We calculate the defect formation energy, maximum gap near the Fermi level and outward shift of the neighbours of 9 point defects in crystals that contain silicon with PBE, using the unnamed plane-wave code, and collect the results in the table below.

```
crystal        crystal structure                                                   defect  defect formation energy (eV)  max. gap near the Fermi level (eV)  mean outward shift of neighbours (Å)
ZnHgSiSe4                    I-4                      Si-on-Se antisite, cell of 35 atoms                         2.114                                0.97                                -0.056
SiGeSn2O8                   Cmm2                O vacancy (site 3 of 4), cell of 23 atoms                         3.398                                1.26                                -0.045
ZrHf2Si4SnO16               Immm                O vacancy (site 2 of 5), cell of 23 atoms                         5.698                                1.47                                 0.162
SiGe5AsP5                      –  As-on-P antisite (site 3 of 5), sheet, cell of 36 atoms                        -0.017                                1.50                                 0.022
Si3Ge2SnN8                    Pm        Si-on-Ge antisite (site 1 of 2), cell of 42 atoms                        -2.504                                2.38                                -0.096
TiSi2O6                       C2                O vacancy (site 3 of 3), cell of 35 atoms                         5.466                                2.65                                -0.284
Si2GeN4                    I-42d                      Si-on-Ge antisite, cell of 28 atoms                        -2.268                                3.13                                -0.095
ZrHfSi2O8                    I-4               Si vacancy (site 2 of 2), cell of 59 atoms                        13.617                                3.41                                 0.189
HfSiO4                  I4_1/amd                             Si vacancy, cell of 35 atoms                        14.788                                4.35                                 0.079
```

Of all entries, the Si vacancy in ZrHfSi2O8 shows the largest outward shift of the neighbours (0.189 Å) and the O vacancy in TiSi2O6 the smallest (-0.284 Å). As the defect formation energy rises, the outward shift of the neighbours tends to rise too. The O vacancy in TiSi2O6 does not fit this tendency: its defect formation energy is higher than that of the As-on-P antisite in SiGe5AsP5 (5.466 eV against -0.017 eV), yet its outward shift of the neighbours is smaller, -0.284 Å against 0.022 Å. Averaged over the 3 crystals that contain hafnium, the outward shift of the neighbours comes to 0.143 Å. The other crystals give a mean of -0.092 Å. We treat the defects as neutral and take the pure elements as the source and sink for added or removed atoms.